Computed ionisation energy, surface energy and electron affinity in films with (001) faces

The following table gives the ionisation energy, surface energy and electron affinity of 16 films with (001) faces. Every value in it was calculated with PBE in VASP 6.6.1.

```
crystal,crystal structure,film,ionisation energy (eV),surface energy (J/m²),electron affinity (eV)
SiGeO4(001),P2_1,14.3 Å,8.060,1.418,5.49
MgF2(001),rutile,4.6 Å,7.571,1.043,2.00
ZnWO4(001),P2/c,7.5 Å,7.544,0.947,4.80
HfO2(001),Pnma,6.5 Å,7.431,0.756,3.56
HfSiO4(001),I4_1/a,5.3 Å,7.376,0.868,3.05
CsAlBr4(001),Pnma,15.4 Å,7.006,0.030,2.87
SrI2(001),Pnma,12.8 Å,6.779,0.216,3.48
PbF2(001),Pnma,11.5 Å,6.516,0.164,2.15
SnF2(001),P4_12_12,6.3 Å,5.476,0.312,2.68
AlN(001),rock salt,8.1 Å,4.849,1.326,1.57
NaBiO2(001),C2/c,4.8 Å,4.755,0.256,2.38
PbS(001),rock salt,9.0 Å,4.504,0.234,3.50
LuNbO4(001),P2_1,16.0 Å,3.835,1.703,1.31
ScN(001),rock salt,11.2 Å,3.550,1.173,3.52
NaSb(001),P2_1/c,11.2 Å,3.495,0.184,2.69
SrCaGe(001),Pnma,18.4 Å,2.524,0.611,2.37
```

In this set, the ionisation energy and the surface energy appear to vary independently of each other. I find the highest surface energy for LuNbO4(001), at 1.703 J/m², and the lowest for CsAlBr4(001), at 0.030 J/m². A near match in ionisation energy, 4.849 eV for AlN(001) and 4.755 eV for NaBiO2(001), does not carry over to the surface energy, which is 1.326 J/m² and 0.256 J/m². Splitting the table into the 6 crystals that contain oxygen and the rest, I find mean values of surface energy of 0.991 J/m² and 0.529 J/m².